Crystals of two elements, mean nearest-neighbour distance, density and maximum zone-centre phonon frequency without LO shift

The table below lists mean nearest-neighbour distance, density and maximum zone-centre phonon frequency without LO shift for 9 crystals of two elements, all calculated with vdW-DF-C09 in SIESTA 5.4.2.

| crystal | structure | mean nearest-neighbour distance (Å) | density (g/cm³) | max. phonon at Γ, no LO shift (cm⁻¹) |
|---|---|---|---|---|
| PdAs2 | I4/mmm | 2.717 | 7.975 | 160.35 |
| HgCl2 | R-3m | 2.686 | 6.101 | 230.14 |
| CaCl2 | R-3m | 2.736 | 2.348 | 231.67 |
| PdP2 | I4/mmm | 2.526 | 6.220 | 239.09 |
| MnCl2 | R-3m | 2.520 | 3.224 | 262.29 |
| Al3S4 | Fd-3m | 2.350 | 2.711 | 399.43 |
| SiGe | wurtzite | 2.416 | 3.836 | 407.87 |
| MoS2 | R3m | 2.409 | 5.112 | 462.31 |
| CaH2 | fluorite | 2.329 | 1.796 | 971.29 |

Mean nearest-neighbour distance and maximum zone-centre phonon frequency without LO shift tend to move in opposite directions here: where the mean nearest-neighbour distance is larger, the maximum zone-centre phonon frequency without LO shift is mostly lower. CaCl2 and PdAs2 don't fit this. The mean nearest-neighbour distance of CaCl2 is larger (2.736 Å vs. 2.717 Å), but its maximum zone-centre phonon frequency without LO shift of 231.67 cm⁻¹ is higher than the 160.35 cm⁻¹ of PdAs2. The maximum zone-centre phonon frequency without LO shift runs from 160.35 cm⁻¹ for PdAs2 up to 971.29 cm⁻¹ for CaH2.